Volume per atom, bulk modulus, shear modulus and elastic constant C33 of crystals of space group P3m1 that contain nitrogen

The table lists the volume per atom, bulk modulus, shear modulus and elastic constant C33 of 12 crystals of space group P3m1 that contain nitrogen, as calculated with PET-OMAD-S in UPET.

```
crystal     volume per atom (Å³)  bulk modulus (GPa)  shear modulus (GPa)  C33 (GPa)
AlB5N6                     6.620               319.0               235.16        912
Ti2NbCN2                   9.906               263.6               161.31        443
Ti2NbW3N6                  9.915               326.1               196.37        662
Ta2WMoN4                  10.280               337.9               222.85        720
MgSiN2                    10.889               157.2                85.71        321
Ti8VAlC3N3                11.286               182.9                90.85        314
Hf2TaC2N                  11.541               260.7               166.04        434
ScAl2InN4                 12.598               161.9                64.68        265
HfMoN                     13.358               229.3                92.05        398
MgSnN2                    14.044               121.7                59.60        204
Al2Ga4P3N3                15.093               112.8                55.34        239
ScInAsN                   20.053                83.2                16.14        130
```

A tendency can be seen for the bulk modulus to be higher in crystals whose shear modulus is higher. An exception is found for AlB5N6 and Ti2NbW3N6: the shear modulus of AlB5N6 is higher (235.16 GPa against 196.37 GPa), yet its bulk modulus is lower (319.0 GPa against 326.1 GPa). For Ta2WMoN4, a bulk modulus of 337.9 GPa is calculated, which is the highest in the table. The lowest bulk modulus is that of ScInAsN, 83.2 GPa.